### Surface energy and mean nearest-neighbour distance for a set of films with (010) faces that contain oxygen

For 21 films with (010) faces that contain oxygen, the surface energy and mean nearest-neighbour distance were calculated with MACE-MPA-0+D3(BJ), using MACE, and are collected in the table below.

| crystal | crystal structure | film | surface energy (J/m²) | mean nearest-neighbour distance (Å) |
|---|---|---|---|---|
| Na2PbO2(010) | P2_12_12_1 | 6.8 Å | 1.069 | 2.21 |
| SrCa3O4(010) | C2/m | 3.4 Å | 1.384 | 2.18 |
| In2O3(010) | Pbcn | 11.2 Å | 1.618 | 2.13 |
| In2Ag3BiO6(010) | C2/m | 10.2 Å | 0.942 | 2.12 |
| NaSc2AgO4(010) | C2/m | 6.4 Å | 1.510 | 2.05 |
| Mg3ZnO4(010) | C2/m | 7.6 Å | 2.376 | 2.05 |
| ZrTiPb2O6(010) | Amm2 | 8.0 Å | 0.945 | 2.04 |
| ZnCdO2(010) | Pmc2_1 | 12.1 Å | 1.002 | 2.03 |
| MgZnO2(010) | C2/m | 6.0 Å | 2.125 | 2.02 |
| Li2ZrO3(010) | C2/c | 9.1 Å | 2.521 | 2.01 |
| MgHf2O5(010) | Cmcm | 10.3 Å | 1.830 | 1.99 |
| YTaO4(010) | P2/c | 16.6 Å | 0.925 | 1.98 |
| LaNbO4(010) | C2/c | 5.7 Å | 1.123 | 1.96 |
| MgZn3O4(010) | Amm2 | 7.9 Å | 2.619 | 1.92 |
| TaNO(010) | P2_1/c | 5.1 Å | 3.184 | 1.91 |
| Nb2O5(010) | Pmmn | 19.3 Å | 0.908 | 1.89 |
| Na2SeO4(010) | Fddd | 7.8 Å | 0.686 | 1.86 |
| SiGeO4(010) | Cmmm | 9.2 Å | 1.493 | 1.81 |
| TiSiO4(010) | Cmmm | 12.7 Å | 1.110 | 1.81 |
| Y2Si2O7(010) | P2_1/c | 16.2 Å | 1.294 | 1.75 |
| KLaC2O6(010) | Cm | 10.4 Å | 0.559 | 1.54 |

Of the crystals in the table, Na2PbO2(010) has the largest mean nearest-neighbour distance (2.21 Å) and KLaC2O6(010) has the smallest mean nearest-neighbour distance (1.54 Å). No clear connection between the surface energy and the mean nearest-neighbour distance can be read from this table.